### Table of lattice parameter c and density: crystals of space group C2/m that contain bromine

The table lists the lattice parameter c and density of 7 crystals of space group C2/m that contain bromine, calculated with vdW-DF-cx in SIESTA. Mean atomic mass comes from the formula, not from the calculations.

```json
[
  {"crystal": "YCBr", "c (Å)": 9.971, "density (g/cm³)": 4.7, "mean atomic mass (u)": 60.3},
  {"crystal": "LiAsBr4", "c (Å)": 6.692, "density (g/cm³)": 4.2, "mean atomic mass (u)": 66.9},
  {"crystal": "GaCuBr4", "c (Å)": 6.486, "density (g/cm³)": 5.1, "mean atomic mass (u)": 75.5},
  {"crystal": "CuAsBr4", "c (Å)": 6.693, "density (g/cm³)": 4.9, "mean atomic mass (u)": 76.3},
  {"crystal": "NbBr4", "c (Å)": 8.578, "density (g/cm³)": 5.1, "mean atomic mass (u)": 82.5},
  {"crystal": "AgAsBr4", "c (Å)": 7.063, "density (g/cm³)": 5.0, "mean atomic mass (u)": 83.7},
  {"crystal": "GaCuI2Br2", "c (Å)": 6.715, "density (g/cm³)": 5.4, "mean atomic mass (u)": 91.1}
]
```

These data show no clear trend of lattice parameter c with mean atomic mass. The lattice parameter c ranges from 6.486 Å for GaCuBr4 to 9.971 Å for YCBr.